Crystals of space group Pm that contain silicon: formation energy, lattice parameter b and mean nearest-neighbour distance

Calculated values of formation energy, lattice parameter b and mean nearest-neighbour distance are given for 6 crystals of space group Pm that contain silicon. The calculations used PBEsol in GPAW 26.7.0. Mean atomic masses are given for reference and follow from the formulae.

| crystal | formation energy (eV/atom) | b (Å) | mean nearest-neighbour distance (Å) | mean atomic mass (u) |
|---|---|---|---|---|
| Si4GeSn2C5 | 0.2101 | 3.1804 | 1.989 | 40.2 |
| Si2Ge9C5 | 0.6171 | 3.0436 | 1.974 | 48.1 |
| Zr3VRuMoSi3 | -0.7943 | 3.5067 | 2.578 | 67.3 |
| ZrHfTi2Si2Ge2 | -0.8169 | 3.7422 | 2.566 | 70.9 |
| ZrSiGe4Sn2 | 0.2071 | 4.1408 | 2.536 | 80.9 |
| Ni2PdRuSi4 | -0.6202 | 3.0807 | 2.335 | 54.7 |

Of all the entries, ZrSiGe4Sn2 has the largest lattice parameter b, at 4.1408 Å. The smallest lattice parameter b, 3.0436 Å, is found for Si2Ge9C5. As a tendency, a larger lattice parameter b goes with a higher mean atomic mass. Si4GeSn2C5 and Si2Ge9C5 run against this: Si4GeSn2C5 has the larger lattice parameter b (3.1804 Å against 3.0436 Å), yet its mean atomic mass is lower, 40.2 u against 48.1 u. The 3 crystals that contain zirconium have a mean lattice parameter b of 3.7966 Å, against 3.1016 Å for the others.